**Poisson's ratio, volume per atom and elastic constant C11 computed for a set of crystals of space group I4/mmm**

Listed below are 6 crystals of space group I4/mmm with their Poisson's ratio, volume per atom and elastic constant C11, all calculated with PET-OMat-S using UPET.

```
crystal	Poisson's ratio	volume per atom (Å³)	C11 (GPa)
Li2YB2C	0.2951	12.85	139.0
CoCu8	0.3394	11.69	235.1
TiCo2Si2	0.3125	12.85	248.8
YSc2AlN4	0.2144	11.77	318.6
Zr2Ta3N5	0.3663	11.34	386.6
ZrHf2TiN4	0.2709	11.34	506.3
```

The elastic constant C11 tends to fall as the volume per atom rises across the table. TiCo2Si2 has a larger volume per atom than CoCu8, 12.85 Å³ against 11.69 Å³. Its elastic constant C11 is nevertheless higher, 248.8 GPa against 235.1 GPa. Averaged over the 3 crystals that contain nitrogen, the volume per atom is 11.48 Å³. The remaining crystals average 12.46 Å³.